Computed Young's modulus, minimum optical phonon frequency and lattice parameter a for a set of crystals with the fluorite structure

Each row gives the calculated Young's modulus, minimum optical phonon frequency and lattice parameter a for one of 9 crystals with the fluorite structure. The calculations used PBEsol, run in GPAW.

| crystal | Young's modulus (GPa) | min. optical phonon at Γ (cm⁻¹) | a (Å) |
|---|---|---|---|
| VH2 | 245 | 1203 | 4.176 |
| NiGe2 | 97 | 185 | 5.668 |
| SrF2 | 89 | 215 | 5.764 |
| LaH2 | 85 | 839 | 5.595 |
| CdF2 | 84 | 218 | 5.376 |
| CaCl2 | 41 | 162 | 6.623 |
| SrCl2 | 40 | 143 | 6.902 |
| SrBr2 | 30 | 108 | 7.314 |
| SrI2 | 22 | 83 | 7.911 |

Where the minimum optical phonon frequency is higher, the lattice parameter a is mostly smaller. SrF2 and NiGe2 depart from this. SrF2 has the higher minimum optical phonon frequency (215 cm⁻¹ against 185 cm⁻¹), yet its lattice parameter a is larger (5.764 Å against 5.668 Å). Crystals that contain strontium, 4 in number, show a mean minimum optical phonon frequency of 137 cm⁻¹, while the others show 521 cm⁻¹. Of all entries, VH2 has the highest minimum optical phonon frequency, at 1203 cm⁻¹. SrI2 has the lowest, at 83 cm⁻¹.